Mean nearest-neighbour distance, work function, surface energy and density of states near the Fermi level of selected films with (110) faces

The following table summarizes calculated mean nearest-neighbour distance, work function, surface energy and density of states near the Fermi level for 10 films with (110) faces. The calculations employed PBE as implemented in GPAW.

```
crystal       crystal structure    film  mean nearest-neighbour distance (Å)  work function (eV)  surface energy (J/m²)  DOS within 0.2 eV of the Fermi level (states/eV per atom)
CaGa2C2(110)               P2/m  10.2 Å                                2.055                 3.3                 −0.116                                                       0.24
AlGaCo2(110)             P4/mmm  10.1 Å                                2.453                 4.9                  1.755                                                       0.65
AlFe(110)             CsCl type   8.2 Å                                2.514                 4.6                  1.888                                                       0.94
VWSi4(110)                 C2/m   8.9 Å                                2.529                 4.9                  2.201                                                       0.60
WMoSi4(110)              P4/mmm   4.6 Å                                2.538                 4.4                  2.146                                                       0.71
LiGa2Ru(110)            Heusler  10.7 Å                                2.578                 4.2                  0.974                                                       0.47
Al4W(110)                  I4/m  13.9 Å                                2.675                 4.0                  1.617                                                       0.59
Hf2NiRu(110)            Heusler   9.1 Å                                2.693                 4.0                  1.705                                                       0.74
Mo(110)                     bcc  20.1 Å                                2.698                 4.5                  2.920                                                       0.78
Ta(110)                     bcc  18.8 Å                                2.833                 4.7                  2.359                                                       1.36
```

Among the crystals considered, Mo(110) has the highest surface energy (2.920 J/m²), while CaGa2C2(110) has the lowest (−0.116 J/m²). With some exceptions, the crystals with a higher density of states near the Fermi level also show a higher surface energy. One departure from the trend concerns Hf2NiRu(110) and VWSi4(110): the density of states near the Fermi level of Hf2NiRu(110) is higher (0.74 states/eV per atom versus 0.60 states/eV per atom), yet its surface energy (1.705 J/m²) is lower than that of VWSi4(110) (2.201 J/m²). Separating the 3 crystals that contain gallium from the rest gives mean surface energy values of 0.871 J/m² and 2.119 J/m², respectively.